Listed below are the defect formation energy and density of states near the Fermi level of 18 point defects in crystals that contain tantalum. All values were calculated with PBE using Quantum ESPRESSO 7.5.

| crystal | crystal structure | defect | defect formation energy (eV) | DOS within 0.4 eV of the Fermi level (states/eV per atom) |
|---|---|---|---|---|
| TaNbN2 | P-6m2 | N vacancy (next to 6 Ta), cell of 31 atoms | 4.66 | 0.20 |
| TaWMo5P7 | P3m1 | Ta-on-P antisite (site 3 of 7), cell of 42 atoms | 4.18 | 0.43 |
| Ta5NbN6 | Cm | Ta vacancy (site 2 of 4), cell of 23 atoms | 4.06 | 0.25 |
| ZrTa2Si6 | C222 | Ta vacancy, cell of 35 atoms | 3.96 | 0.30 |
| TaWSi4 | C2/m | W vacancy, cell of 35 atoms | 3.72 | 0.29 |
| Ta5Si3 | P6_3/mcm | Si-on-Ta antisite (8-fold site), cell of 32 atoms | 2.90 | 0.62 |
| TaNbN | P31m | Ta vacancy, cell of 26 atoms | 2.64 | 0.40 |
| TiTaAl6 | P4/mmm | Al-on-Ta antisite, cell of 32 atoms | 1.90 | 0.32 |
| TaMo7N8 | P3m1 | N vacancy (site 4 of 4), cell of 31 atoms | 1.63 | 0.45 |
| ZrTaCN | P3m1 | C-on-N antisite, cell of 36 atoms | 1.50 | 0.23 |
| TaNbC2 | P-6m2 | H interstitial, cell of 37 atoms | 1.06 | 0.39 |
| TaRuN | P4/nmm | Ta vacancy, cell of 23 atoms | 1.05 | 0.67 |
| TaSi2 | P6_422 | H interstitial, cell of 28 atoms | 0.95 | 0.30 |
| Ta4Zn5 | I4/mmm | Ta-on-Zn antisite (14-fold site), cell of 27 atoms | 0.81 | 0.53 |
| Ta3NbC4 | Cmmm | C vacancy (next to 1 Nb and 5 Ta), cell of 31 atoms | 0.47 | 0.33 |
| TaMoN2 | P-3m1 | Ta-on-Mo antisite, cell of 36 atoms | -1.24 | 0.38 |
| Ta2WMoN4 | P-6m2 | Ta-on-W antisite, cell of 32 atoms | -2.01 | 0.31 |
| TaW2N3 | P-62c | W vacancy (site 1 of 2), cell of 35 atoms | -2.61 | 0.34 |

The density of states near the Fermi level ranges from 0.20 states/eV per atom for the N vacancy in TaNbN2 to 0.67 states/eV per atom for the Ta vacancy in TaRuN. The density of states near the Fermi level and the defect formation energy do not appear to be related in any clear way here. Only neutral defects are considered, and the pure elements serve as the source and sink of the exchanged atoms.